Point defects in crystals that contain titanium, calculated defect formation energy and outward shift of the neighbours

This table holds calculated defect formation energy and outward shift of the neighbours for 15 point defects in crystals that contain titanium. The method was PBE, and the program was Quantum ESPRESSO.

```
crystal     crystal structure                                                                                            defect  defect formation energy (eV)  mean outward shift of neighbours (Å)
TiSiO4                    I-4                                                                      Ti vacancy, cell of 23 atoms                         16.61                                  0.16
ZrTiO4                   Pnc2                                                                      Zr vacancy, cell of 23 atoms                         15.96                                  0.18
TiSiC2                 P6_3mc                                                                      Ti vacancy, cell of 31 atoms                          7.10                                  0.09
Ti2O3                    R-3c                                                                       O vacancy, cell of 39 atoms                          5.82                                  0.00
BaTiO3                   Amm2                                                        O vacancy (next to 1 Ti), cell of 29 atoms                          5.30                                  0.33
Ti4ZnSiC2               P-6m2                                                        Ti vacancy (site 1 of 2), cell of 31 atoms                          5.18                                  0.08
ZrTiPt2Sn2                R3m                                                        Sn vacancy (4-fold site), cell of 23 atoms                          3.89                                  0.01
Ti2NbCN2                 P3m1                                                                      Nb vacancy, cell of 23 atoms                          3.20                                  0.04
HfTi3N4                  R-3m                                                                      Hf vacancy, cell of 31 atoms                          2.10                                  0.06
ZrTiNbN3                 I4mm  N vacancy (next to 4 Nb, 1 Ti and 1 Zr), −1% biaxial strain in the (001) plane, cell of 29 atoms                          1.76                                 -0.06
HfTiW4                  F-43m                                                                W-on-Hf antisite, cell of 24 atoms                          1.61                                 -0.01
TiAl4Cu                 I-4m2                                                                      Ti vacancy, cell of 23 atoms                          1.56                                 -0.01
TiTaRu2               Heusler                                                                      Ru vacancy, cell of 31 atoms                          1.47                                 -0.08
ZrTi2N3                 P-3m1                                                               Ti-on-Zr antisite, cell of 24 atoms                         -0.01                                 -0.06
Zr3TiN4                 Pm-3m                                                               Zr-on-Ti antisite, cell of 32 atoms                         -0.39                                  0.05
```

The outward shift of the neighbours is largest for the O vacancy in BaTiO3 and smallest for the Ru vacancy in TiTaRu2. The two values are 0.33 Å and -0.08 Å. In most cases, where the defect formation energy is higher, the outward shift of the neighbours is larger. The N vacancy in ZrTiNbN3 goes against this. Its defect formation energy is higher than that of the Zr-on-Ti antisite in Zr3TiN4 (1.76 eV against -0.39 eV). Yet its outward shift of the neighbours is smaller (-0.06 Å against 0.05 Å). One more exception concerns the O vacancy in Ti2O3 and the Hf vacancy in HfTi3N4. The defect formation energy is 5.82 eV for the O vacancy in Ti2O3 and 2.10 eV for the Hf vacancy in HfTi3N4, so it is higher for the O vacancy in Ti2O3. The outward shift of the neighbours is 0.00 Å for the O vacancy in Ti2O3 and 0.06 Å for the Hf vacancy in HfTi3N4. So the O vacancy in Ti2O3 has the smaller outward shift of the neighbours here as well. Mean outward shift of the neighbours: 0.17 Å for the 4 crystals that contain oxygen, 0.01 Å for the others. All defects are taken as neutral. Defect energies refer to exchange of atoms with the pure elements.